Density and volume per atom of crystals of space group P4mm, calculated values

Using PBEsol in VASP 6.6.1, we calculated the density and volume per atom of 13 crystals of space group P4mm, which the table below summarizes. The mean atomic mass follows from the formula alone and does not depend on the calculations.

\begin{tabular}{lrrr}
\hline
crystal & density (g/cm³) & mean atomic mass (u) & volume per atom (Å³) \\
\hline
Al10Co2Cu2Ir & 5.0 & 47 & 15.605 \\
GaCoCu2 & 9.2 & 64 & 11.593 \\
EuZrCl2O2 & 5.7 & 58 & 16.703 \\
Na2Au2TeSe & 7.9 & 108 & 22.758 \\
CaTi2SnO6 & 4.7 & 35 & 12.309 \\
BaYCoCuO5 & 6.6 & 48 & 11.971 \\
NaPb2BiO6 & 7.8 & 74 & 15.871 \\
Zr2Ti2SiGe & 5.9 & 63 & 17.681 \\
MgCu & 4.7 & 44 & 15.560 \\
WMoSe6 & 4.7 & 94 & 32.973 \\
Ba2TiSnO6 & 6.6 & 54 & 13.515 \\
LaCu2BiSe2O2 & 8.0 & 83 & 17.169 \\
Na2Ni2CS & 3.4 & 35 & 17.093 \\
\hline
\end{tabular}

A higher mean atomic mass is, in most cases, accompanied by a higher density. Compared with BaYCoCuO5, WMoSe6 has a higher mean atomic mass (94 u against 48 u) but a lower density (4.7 g/cm³ against 6.6 g/cm³), contrary to the trend. More room per atom makes WMoSe6 the less dense of the two. With 32.973 Å³ per atom against 11.971 Å³ for BaYCoCuO5, it is less dense despite its heavier atoms.